### Table of calculated formation energy, density and volume per atom for crystals that contain phosphorus

Listed below are the formation energy, density and volume per atom of 9 crystals that contain phosphorus, as calculated with PET-MAD-S 1.6 using UPET 0.3.1. The mean atomic mass is not a calculated quantity. It follows directly from the chemical formula.

```
crystal	structure	formation energy (eV/atom)	mean atomic mass (u)	density (g/cm³)	volume per atom (Å³)
Rb5PCl2	P4/mmm	-1.1389	66	1.98	55.5
Au4Pb2SbAs2P	Cm	0.0168	150	9.86	25.4
Ga2InSb3As2P4	P1	-0.0007	74	4.99	24.8
GaIn2AsP2	Cc	-0.4009	73	4.91	24.6
Na3Li3P2	P3m1	-0.5656	19	1.65	19.1
Ga2BP3	Cc	-0.3975	41	3.98	16.9
WP	wurtzite	0.1658	107	11.00	16.2
TiP	P6_3/mmc	-1.3174	39	4.22	15.5
TaWMoP3	P3m1	-0.6828	92	10.30	14.9
```

Where the formation energy is higher, the mean atomic mass is mostly higher too. One deviation from the trend is found when Ga2BP3 is compared with TaWMoP3: with a higher formation energy (-0.3975 eV/atom against -0.6828 eV/atom), Ga2BP3 nevertheless has a mean atomic mass that is lower (41 u against 92 u).

Among the crystals in the table, 3 contain arsenic. Their mean formation energy is -0.1283 eV/atom, while that of the others is -0.6561 eV/atom. The formation energy is highest for WP (0.1658 eV/atom) and lowest for TiP (-1.3174 eV/atom).